# Table of volume per atom and density for crystals that contain oxygen

This exercise uses 16 crystals that contain oxygen. Their volume per atom and density come from calculations with PET-MAD-S 1.6 in UPET. Note the mean atomic mass column. It is taken from the formula, not from the calculations.

```
crystal,structure,mean atomic mass (u),volume per atom (Å³),density (g/cm³)
KTaO3,Amm2,53.61,12.74,7.0
SrTiO3,I4/mcm,36.70,11.91,5.1
PbSeO3,P2_1/m,66.83,15.95,7.0
CsMo2BiO8,P-3m1,55.15,21.87,4.2
Be2TlBO3F2,R32,35.47,12.44,4.7
Sr2TiSnO6,P4/mmm,43.78,12.70,5.7
WTeO6,P4/mbm,50.93,13.01,6.5
Mg3ZnO4,Pm-3m,25.29,9.39,4.5
ZnSO4,Pnma,26.91,11.42,3.9
BaZrB2O6,R-3,34.62,13.13,4.4
MgGeO3,C2/c,28.99,10.86,4.4
LiLaBi2O7,I-4m2,61.44,15.04,6.8
NaNO3,R-3c,17.00,12.17,2.3
LuAgAs4O12,P-1,43.03,13.90,5.1
SnPbO2,Imma,89.48,20.04,7.4
Na3BrO,Pm-3m,32.97,18.70,2.9
```

CsMo2BiO8 has the largest volume per atom in the table, 21.87 Å³. The smallest volume per atom belongs to Mg3ZnO4, with 9.39 Å³. As a rule, the mean atomic mass is higher in the crystals whose volume per atom is larger. The rule is not strict. The trend fails for Na3BrO and KTaO3. Their volume per atom values are 18.70 Å³ and 12.74 Å³. Their mean atomic mass values are 32.97 u and 53.61 u. The mean atomic mass of Na3BrO is lower, although its volume per atom is larger.